For 18 films that contain tellurium, the table gives the electron affinity, minimum direct gap and ionisation energy as calculated in GPAW 26.7.0 at the HSE06@PBE level. Structure relaxation was done separately, with PBEsol, before these runs.

| crystal | crystal structure | film | electron affinity (eV) | minimum direct gap (eV) | ionisation energy (eV) |
|---|---|---|---|---|---|
| K4TeSe(11-20) | R-3m | 11.1 Å | 1.78 | 2.57 | 4.3 |
| Zn2Te3O8(001) | C2/c | 17.3 Å | 2.21 | 4.82 | 7.0 |
| RbAuTe(001) | Pmma | 21.6 Å | 2.47 | 1.35 | 3.8 |
| Zn2TeSe(100) | Pmn2_1 | 8.3 Å | 3.11 | 3.00 | 6.1 |
| ZnCd3HgTe5(010) | Cm | 4.5 Å | 3.12 | 2.57 | 5.7 |
| MgCdTeS(11-20) | P3m1 | 4.3 Å | 3.15 | 3.59 | 6.6 |
| Mg2Zn2TeSe3(11-20) | – | 8 Å, Te at the surface | 3.26 | 3.28 | 6.5 |
| Pb2Bi2Te5(010) | Cm | 6.3 Å | 3.46 | 1.43 | 4.9 |
| CdTe(11-20) | wurtzite | 11.5 Å | 3.54 | 2.21 | 5.8 |
| GeSnTeS(11-20) | R3m | 4.2 Å | 3.61 | 1.86 | 5.2 |
| Zn2Cd2Te3S(11-20) | – | 9 Å, S at the surface | 3.73 | 2.15 | 5.9 |
| Te8S(100) | C2 | 7.4 Å | 3.82 | 1.30 | 5.1 |
| Ge3Te2S(010) | Cm | 8.1 Å | 3.84 | 1.19 | 5.0 |
| ZrGeTe4(110) | Cmc2_1 | 7.7 Å | 3.90 | 1.23 | 5.1 |
| Ge3SnTe2Se2(010) | Cm | 10.3 Å | 3.92 | 0.99 | 4.8 |
| Pb6TeSe2S3(100) | C2/m | 19.2 Å | 3.97 | 0.61 | 4.6 |
| HgTe(10-10) | P3_121 | 6.5 Å | 4.07 | 1.26 | 5.1 |
| ZnCdTeS(110) | – | 9 Å, S at the surface | 4.17 | 1.80 | 6.0 |

The minimum direct gap ranges from 0.61 eV for Pb6TeSe2S3(100) to 4.82 eV for Zn2Te3O8(001). Crystals with a larger minimum direct gap mostly have a smaller electron affinity.

CdTe(11-20) and RbAuTe(001) run counter to this tendency. The minimum direct gap of CdTe(11-20) (2.21 eV) exceeds that of RbAuTe(001) (1.35 eV), whereas the electron affinity of CdTe(11-20) (3.54 eV) is larger than that of RbAuTe(001) (2.47 eV). ZnCdTeS(110) and Ge3Te2S(010) also go against the tendency. With 1.80 eV, ZnCdTeS(110) has a larger minimum direct gap than Ge3Te2S(010) with 1.19 eV. Its electron affinity is nevertheless larger: 4.17 eV against 3.84 eV. The 6 crystals that contain zinc have a mean minimum direct gap of 2.94 eV, the others a mean of 1.63 eV.